## Crystals of three elements, degree of spin polarisation near the Fermi level and net spin moment per atom

I calculated the degree of spin polarisation near the Fermi level and net spin moment per atom of 18 crystals of three elements with PBEsol, using FLEUR, and collected the results in the table below.

| crystal | degree of spin polarisation (%) | net moment per atom (μB) |
|---|---|---|
| CrCoBr4 (Cmmm) | 100.0 | 0.167 |
| TiAlO3 (R-3) | 97.3 | 0.200 |
| LiTbBi (half-Heusler) | 90.4 | 1.896 |
| MnZnO2 (P-6m2) | 80.5 | 1.232 |
| VNiAs (half-Heusler) | 70.4 | 0.626 |
| VPtTe4 (P-3m1) | 65.8 | 0.261 |
| FeCoPt2 (R-3m) | 59.7 | 1.305 |
| FeRu2Sn (Heusler) | 59.7 | 1.026 |
| Fe2Ni3Pt3 (Pmmm) | 57.6 | 1.173 |
| FeNi5Pt2 (P4/mmm) | 56.4 | 0.843 |
| ZnFeNi2 (Pmmm) | 48.3 | 0.872 |
| EuPtGe3 (I4mm) | 45.4 | 1.353 |
| TiCr4C5 (R-3m) | 40.8 | 0.418 |
| MnRuAs (P-62m) | 27.3 | 1.298 |
| Mn2AsP (P-6m2) | 18.9 | 1.048 |
| Co3Ge2S2 (R-3m) | 14.6 | 0.066 |
| LuYFe4 (F-43m) | 12.1 | 0.951 |
| MnFe2Co (Cmmm) | 5.0 | 1.770 |

The degree of spin polarisation near the Fermi level ranges from 5.0 % for MnFe2Co up to 100.0 % for CrCoBr4. Knowing the degree of spin polarisation near the Fermi level of a crystal in this table tells little about its net spin moment per atom.